The mean nearest-neighbour distance and density of states near the Fermi level given here for 16 crystals that contain germanium are calculated values, obtained with WC in SIESTA.

| crystal | mean nearest-neighbour distance (Å) | DOS within 0.2 eV of the Fermi level (states/eV per atom) |
|---|---|---|
| Ge3SnPb2 (I-4m2) | 2.7180 | 0.136 |
| ZrSiGe (C2/c) | 2.6923 | 0.327 |
| MgZnGeSb2 (P-6m2) | 2.6802 | 0.363 |
| Ti4Si3Ge (P2/m) | 2.6071 | 0.537 |
| Ti3TaSi2Ge2 (Pmmm) | 2.5985 | 0.607 |
| Pd2SiGe (Pmc2_1) | 2.4717 | 0.286 |
| Pd2Pt2Si3Ge (Pm) | 2.4449 | 0.278 |
| CoNiGe4 (R-3m) | 2.4315 | 0.365 |
| Ni2Ge (P6_3/mmc) | 2.3736 | 0.611 |
| NiPtSiGe (Pm) | 2.3705 | 0.352 |
| Ni2Pd2SiGe (P4mm) | 2.3510 | 0.165 |
| GeSnC (P3m1) | 2.1838 | 0.374 |
| La2GePbO6 (P4/mmm) | 2.1767 | 0.550 |
| La2HgGeO6 (P4/mmm) | 2.1315 | 0.221 |
| Si3Ge2SnC2 (Cm) | 2.0892 | 0.252 |
| Si2GeC (R3m) | 2.0398 | 0.221 |

With 2.7180 Å, the mean nearest-neighbour distance of Ge3SnPb2 is the largest in the table. That of Si2GeC, 2.0398 Å, is the smallest. No clear relation between the mean nearest-neighbour distance and the density of states near the Fermi level is apparent in this table. Ni2Ge and Ni2Pd2SiGe have nearly the same mean nearest-neighbour distance (2.3736 Å and 2.3510 Å), but clearly different values of density of states near the Fermi level (0.611 states/eV per atom and 0.165 states/eV per atom).